Crystals of two elements: formation energy, density and volume per atom

For 6 crystals of two elements, the formation energy, density and volume per atom were calculated with MACE-MPA-0 in MACE, and the results are collected below. Unlike the other columns, the mean atomic mass is not calculated but taken from the chemical formula.

```
crystal  structure  mean atomic mass (u)  formation energy (eV/atom)  density (g/cm³)  volume per atom (Å³)
Ta2O5           Cm                    63                     -2.9665              7.9                13.212
TaP4          C2/c                    61                     -0.3464              5.9                17.149
In2O3         Pnma                    56                     -1.5282              7.4                12.529
Mg2Zn          R32                    38                     -0.0033              3.2                19.976
Ni3Cu         Cmmm                    60                      0.0816              8.9                11.191
TeSe3         Fmmm                    91                      0.1216              5.9                25.650
```

The largest volume per atom belongs to TeSe3 (25.650 Å³) and the smallest to Ni3Cu (11.191 Å³). Crystals with a higher density tend to have a smaller volume per atom.

Not every pair fits, however. Compared with In2O3, Ta2O5 has the higher density, 7.9 g/cm³ against 7.4 g/cm³, and still its volume per atom of 13.212 Å³ is larger than the 12.529 Å³ of In2O3. Although Ta2O5 has the larger volume per atom, it is the denser of the two, because its atoms are heavier on average: 63 u against 56 u for In2O3. Since density is the mean atomic mass divided by the volume per atom, this heavier mass is what outweighs the extra room.